**Films with (001) faces: ionisation energy, electron affinity and band gap**

In this exercise we work with 6 films with (001) faces, whose ionisation energy, electron affinity and band gap were computed at the LDA level in CP2K. These values were computed on structures relaxed beforehand with PBE.

| crystal | crystal structure | film | ionisation energy (eV) | electron affinity (eV) | band gap (eV) |
|---|---|---|---|---|---|
| TiO2(001) | P2_1/c | 7.5 Å | 7.95 | 5.2 | 2.70 |
| AgCl(001) | rock salt | 11.2 Å | 5.97 | 5.2 | 0.76 |
| ScGaO3(001) | C2/m | 5.9 Å | 7.00 | 4.5 | 2.45 |
| ZrO2(001) | I4_1/amd | 10.8 Å | 6.28 | 3.3 | 2.96 |
| Sc2AlN3(001) | Immm | 9.2 Å | 3.65 | 2.8 | 0.85 |
| La2SO6(001) | C2/c | 16.1 Å | 5.13 | 1.1 | 4.05 |

Next, set ionisation energy against electron affinity. On the whole, the crystals with a higher ionisation energy are those with a larger electron affinity. Against the tendency, ScGaO3(001) combines a higher ionisation energy than AgCl(001) (7.00 eV against 5.97 eV) with an electron affinity that is smaller (4.5 eV against 5.2 eV). Reading down the column, TiO2(001) has the highest ionisation energy, 7.95 eV, and Sc2AlN3(001) the lowest, 3.65 eV.